## Calculated volume per atom and density for crystals that contain fluorine

Here are 6 crystals that contain fluorine with their volume per atom and density. These values come from RPBE+D3(BJ) calculations run in VASP.

| crystal | volume per atom (Å³) | density (g/cm³) |
|---|---|---|
| GaF (zinc blende) | 24.3 | 3.04 |
| PbF2 (fluorite) | 16.6 | 8.17 |
| ScF3 (ReO3 type) | 16.7 | 2.53 |
| GaF (CsCl type) | 13.9 | 5.31 |
| LiF (CsCl type) | 7.1 | 3.03 |
| TaF3 (ReO3 type) | 17.3 | 5.72 |

In this table I can't see any clear relation between density and volume per atom. Mean atomic mass in u, divided by volume per atom in Å³, times 1.6605: that is the density in g/cm³. The largest volume per atom in the table belongs to GaF (zinc blende) (24.3 Å³). The smallest belongs to LiF (7.1 Å³). Although GaF (zinc blende) and LiF nearly match in density (3.04 g/cm³, 3.03 g/cm³), their volume per atom values of 24.3 Å³ and 7.1 Å³ are clearly apart.